**Table of electron affinity, minimum direct gap, ionisation energy and surface energy for films with (010) faces**

The table holds calculated electron affinity, minimum direct gap, ionisation energy and surface energy. It covers 12 films with (010) faces. The calculations used r2SCAN in GPAW 26.7.0.

| crystal | crystal structure | film | electron affinity (eV) | minimum direct gap (eV) | ionisation energy (eV) | surface energy (J/m²) |
|---|---|---|---|---|---|---|
| TiSiO4(010) | Cmmm | 9.4 Å | 6.6 | 1.0 | 7.63 | 1.4 |
| BaCl2(010) | Pnma | 9.4 Å | 1.2 | 5.8 | 6.99 | 0.3 |
| HfTiS4(010) | Pc | 6.2 Å | 5.4 | 1.5 | 6.90 | 0.2 |
| BiSI(010) | Pnma | 4.2 Å | 4.0 | 2.6 | 6.66 | 0.2 |
| NaNO2(010) | Imm2 | 13.5 Å | 4.3 | 2.4 | 6.57 | 0.4 |
| KCSN(010) | Pbcm | 9.9 Å | 1.5 | 4.7 | 6.20 | 0.2 |
| CaH2(010) | Pnma | 3.5 Å | 1.6 | 4.2 | 5.74 | 0.6 |
| ZnBeHgTe3(010) | Cm | 4.3 Å | 3.3 | 2.2 | 5.57 | 0.2 |
| ZnHg2Te3(010) | Imm2 | 20.6 Å | 4.4 | 0.7 | 5.18 | 0.2 |
| AlIn2SbAs2(010) | Imm2 | 6.4 Å | 4.6 | 0.9 | 4.87 | 0.6 |
| CdSb(010) | Pbca | 8.3 Å | 3.7 | 1.2 | 4.67 | 0.4 |
| Sr3As4(010) | Fdd2 | 8.9 Å | 2.5 | 1.0 | 3.38 | 0.5 |

- The electron affinity and the minimum direct gap tend to move in opposite directions. A larger electron affinity usually comes with a smaller minimum direct gap.
- Not every pair fits. For NaNO2(010) the electron affinity is 4.3 eV and the minimum direct gap is 2.4 eV. For Sr3As4(010) they are 2.5 eV and 1.0 eV. The minimum direct gap of NaNO2(010) is larger, although its electron affinity is larger.
- The largest electron affinity belongs to TiSiO4(010), at 6.6 eV. The smallest electron affinity belongs to BaCl2(010), at 1.2 eV.